For 9 crystals with the rock-salt structure, the density and volume per atom shown below come from calculations with MACE-MPA-0, run in MACE. The column for mean atomic mass is the exception here: it is read off the formula, not computed.

```
crystal  mean atomic mass (u)  density (g/cm³)  volume per atom (Å³)
HfO                      97.2             14.0                11.571
WP                      107.4             11.8                15.162
GdBi                    183.1              9.3                32.756
PdSb                    114.1              8.8                21.469
CeN                      77.1              8.0                16.055
DyAs                    118.7              8.0                24.748
TbAs                    116.9              7.7                25.118
CaS                      36.1              2.6                23.439
LiC                       9.5              1.7                 9.329
```

GdBi tops the list for volume per atom with 32.756 Å³, while LiC comes last with 9.329 Å³. Where the volume per atom is larger, the mean atomic mass is mostly higher too. The tendency has exceptions, among them CaS and WP. Although the volume per atom of CaS is larger, at 23.439 Å³ against 15.162 Å³, its mean atomic mass is lower: 36.1 u against 107.4 u.